You'll find 10 crystals of three elements listed below together with their transverse speed of sound, volume per atom and formation energy, each calculated with PBEsol using VASP 6.6.1.

<table>
<tr><th>crystal</th><th>structure</th><th>transverse speed of sound (km/s)</th><th>volume per atom (Å³)</th><th>formation energy (eV/atom)</th></tr>
<tr><td>Rb4I3Cl</td><td>Pm-3m</td><td>1.3</td><td>45.88</td><td>−1.70</td></tr>
<tr><td>ZrHfS4</td><td>P2_1/m</td><td>2.7</td><td>19.43</td><td>−1.58</td></tr>
<tr><td>Rb2WCl6</td><td>Fm-3m</td><td>1.4</td><td>26.49</td><td>−1.39</td></tr>
<tr><td>Al3Rh2Ru</td><td>P-3m1</td><td>3.9</td><td>13.08</td><td>−0.99</td></tr>
<tr><td>ZnAlPd</td><td>half-Heusler</td><td>1.4</td><td>16.81</td><td>−0.40</td></tr>
<tr><td>PdBiSe</td><td>P2_13</td><td>1.8</td><td>22.10</td><td>−0.40</td></tr>
<tr><td>OsAsP</td><td>P2_12_12</td><td>3.7</td><td>15.76</td><td>−0.38</td></tr>
<tr><td>CdHg2S3</td><td>Imm2</td><td>1.6</td><td>25.28</td><td>−0.32</td></tr>
<tr><td>HfSi3C4</td><td>Amm2</td><td>4.0</td><td>11.67</td><td>−0.05</td></tr>
<tr><td>Si2Ge3Sn</td><td>Imm2</td><td>3.2</td><td>23.37</td><td>0.04</td></tr>
</table>

The table suggests that the transverse speed of sound tends to be lower in crystals whose volume per atom is larger, at least as a rule. Si2Ge3Sn has a larger volume per atom than ZnAlPd (23.37 Å³ against 16.81 Å³), but its transverse speed of sound, 3.2 km/s, is higher than that of ZnAlPd, 1.4 km/s.